The band gaps of crystals of space group C2

We calculate the band gaps of 12 crystals of space group C2 with MS2 in VASP, and the following table reports the results. A relaxation with PBE precedes these calculations and fixes the crystal structures. The calculations do not produce the mean atomic mass. We obtain it from the formula.

| crystal | band gap (eV) | mean atomic mass (u) |
|---|---|---|
| ScTaGe2Pb2 | 0.00 | 131 |
| ZrTaSi2Ge2 | 0.00 | 79 |
| In4SeS5 | 0.51 | 70 |
| ZrWS4 | 0.00 | 67 |
| LaLuNb2O8 | 3.84 | 52 |
| Li2AlInW4O16 | 3.01 | 48 |
| LaYNb2O8 | 3.94 | 45 |
| HfSiO4 | 4.83 | 45 |
| Na4IrRuO6 | 0.25 | 40 |
| LuYSi2O7 | 5.08 | 39 |
| LaYSi2O7 | 5.04 | 36 |
| YScSi2O7 | 5.14 | 27 |

Crystals with a larger band gap mostly have a lower mean atomic mass. LaLuNb2O8 and Na4IrRuO6 depart from the trend. With a band gap of 3.84 eV, LaLuNb2O8 exceeds Na4IrRuO6 (0.25 eV), yet the mean atomic mass of LaLuNb2O8, 52 u, is higher than that of Na4IrRuO6, 40 u. The 8 crystals that contain oxygen have a mean band gap of 3.89 eV, the others one of 0.13 eV.